Table: densities of states near the Fermi level, crystals with the rock-salt structure

Table of densities of states near the Fermi level, calculated with LDA in Elk, covering 9 crystals with the rock-salt structure. Mean atomic masses were taken from the formulae and are not outputs of the runs.

```
crystal  DOS within 0.2 eV of the Fermi level (states/eV per atom)  mean atomic mass (u)
ZrC                                                            0.2                 51.62
LaTe                                                           0.7                133.25
HfC                                                            0.1                 95.25
LaSe                                                           0.6                108.94
CeTe                                                           3.8                133.86
TiC                                                            0.1                 29.94
TaC                                                            0.3                 96.48
NbC                                                            0.4                 52.46
LaS                                                            0.6                 85.48
```

Although LaTe and CeTe are close in mean atomic mass, at 133.25 u and 133.86 u, their densities of states near the Fermi level of 0.7 states/eV per atom and 3.8 states/eV per atom are well apart. Where the mean atomic mass is higher, the density of states near the Fermi level tends to be higher as well. Against the trend, HfC has a density of states near the Fermi level of 0.1 states/eV per atom, lower than the 0.4 states/eV per atom of NbC, even though its mean atomic mass of 95.25 u is higher than the 52.46 u of NbC.